The table covers 13 crystals of two elements. Each row gives the bulk modulus, Debye temperature, shear modulus and elastic constant C11 as calculated with WC in GPAW.

| crystal | structure | bulk modulus (GPa) | elastic Debye temperature (K) | shear modulus (GPa) | C11 (GPa) |
|---|---|---|---|---|---|
| Be2C | antifluorite | 203.76 | 1663 | 229 | 570.36 |
| AlP | wurtzite | 87.24 | 526 | 44 | 152.36 |
| SiGe | zinc blende | 81.73 | 449 | 56 | 137.75 |
| LiMg | CsCl type | 25.52 | 435 | 17 | 35.10 |
| VZn3 | Cu3Au type | 133.93 | 433 | 74 | 199.40 |
| BeTe | wurtzite | 60.32 | 329 | 40 | 118.71 |
| InP | zinc blende | 67.62 | 295 | 32 | 95.56 |
| YZn | CsCl type | 67.58 | 290 | 35 | 97.91 |
| ZnTe | wurtzite | 50.94 | 223 | 24 | 85.16 |
| LiHg | CsCl type | 38.70 | 180 | 19 | 51.17 |
| CdTe | wurtzite | 41.88 | 159 | 14 | 61.45 |
| LiPb | CsCl type | 36.09 | 159 | 14 | 50.43 |
| HgTe | wurtzite | 41.52 | 134 | 13 | 60.50 |

Of all entries, Be2C has the highest Debye temperature (1663 K), while the Debye temperature of HgTe is lowest (134 K). There is a tendency for the Debye temperature to be higher where the shear modulus is higher. An exception to this is YZn compared with LiMg. Its shear modulus is higher (35 GPa against 17 GPa), and still its Debye temperature (290 K) is lower than that of LiMg (435 K).